Listed below are effective electron mass and minimum direct gap of 17 crystals of space group R-3m. Every value was calculated with PBE using FLEUR. The crystal structures were relaxed beforehand with another method, PBEsol.

```
crystal     electron mass (mₑ)  minimum direct gap (eV)
SrPbF4                    0.60                      5.0
KYS2                      0.56                      3.0
RbYS2                     0.54                      2.9
SrCdF4                    0.54                      4.7
SrMgF4                    0.50                      6.5
CsLuS2                    0.44                      2.7
Sc2Al2InN5                0.42                      1.7
Zn2Al3GaO8                0.32                      3.7
YSc2Al2N5                 0.31                      1.4
BaSnS2                    0.29                      1.4
AgBiS2                    0.27                      1.2
Mg3ZnSe4                  0.26                      1.3
K4HgAs2                   0.26                      0.9
CdPbS2                    0.23                      1.2
MgCdSe2                   0.23                      0.8
YInN2                     0.19                      2.0
InAlN2                    0.19                      2.4
```

Of the crystals in the table, SrMgF4 has the largest minimum direct gap, 6.5 eV, and MgCdSe2 the smallest minimum direct gap, 0.8 eV. On the whole, the crystals with a larger effective electron mass are also those with a larger minimum direct gap, with some exceptions. Against the trend, the minimum direct gap of AgBiS2 (1.2 eV) is smaller than that of YInN2 (2.0 eV), even though the effective electron mass of AgBiS2 is larger, 0.27 mₑ against 0.19 mₑ. A mean minimum direct gap of 5.4 eV belongs to the 3 crystals that contain fluorine. For the remaining crystals it is 1.9 eV.